Below are 8 bromine-doped crystals with their distance to the site's neighbours and change in volume per atom, each calculated with PET-OMat-S using UPET.

```
crystal    crystal structure                                                                defect  mean distance to neighbours (Å)  change in volume (%)
Te                    P3_121                                            Br-doped, cell of 27 atoms                             2.98                  0.08
MgHgSe2                  R3m                                            Br-doped, cell of 28 atoms                             2.97                  2.06
RbCa2AsSe              I-4m2                                            Br-doped, cell of 25 atoms                             2.90                  0.76
TiSn3S8                 R-3m                                            Br-doped, cell of 24 atoms                             2.88                  2.40
PdTe2              CdI2 type  Br-doped, +0.8% biaxial strain in the (0001) plane, cell of 27 atoms                             2.77                  0.13
Zn2SeS                  P3m1    Br-doped, +1% biaxial strain in the (0001) plane, cell of 36 atoms                             2.74                  0.95
PtTe                    R-3m    Br-doped, +1% biaxial strain in the (0001) plane, cell of 28 atoms                             2.66                  0.56
Co3Sn2S2                R-3m                                            Br-doped, cell of 28 atoms                             2.34                  1.99
```

At 2.98 Å, the distance to the site's neighbours of Br-doped Te is the largest in the table. The smallest distance to the site's neighbours belongs to Br-doped Co3Sn2S2, with 2.34 Å. The change in volume per atom and the distance to the site's neighbours show no clear relation in this table. The mean distance to the site's neighbours is 2.65 Å for the 3 crystals that contain sulfur and 2.86 Å for all other entries.